### Elastic constant C11 and bulk modulus for a set of crystals of two elements

For 9 crystals of two elements, the elastic constant C11 and bulk modulus below were calculated with MACE-MPA-0 in MACE 0.3.16. The formula alone fixes the mean atomic mass, so it is not a result of the calculations.

| crystal | C11 (GPa) | bulk modulus (GPa) | mean atomic mass (u) |
|---|---|---|---|
| GePb9 (R3m) | 37 | 29 | 194 |
| PtIr9 (P-6m2) | 651 | 365 | 193 |
| CaPb3 (Cu3Au type) | 50 | 36 | 165 |
| CoAg (P-3m1) | 196 | 123 | 83 |
| ZrS (WC type) | 298 | 194 | 62 |
| MnS (rock salt) | 106 | 54 | 43 |
| Ti3Al (Fm-3m) | 135 | 120 | 43 |
| Li3Cd (Fm-3m) | 24 | 19 | 33 |
| NaCl (rock salt) | 43 | 21 | 29 |

Crystals with a higher elastic constant C11 mostly have a higher bulk modulus. NaCl and GePb9 go against it. Although the elastic constant C11 of NaCl (43 GPa) is higher than that of GePb9 (37 GPa), its bulk modulus (21 GPa) is lower than the 29 GPa of GePb9. At 651 GPa, the elastic constant C11 of PtIr9 is the highest. At 24 GPa, that of Li3Cd is the lowest.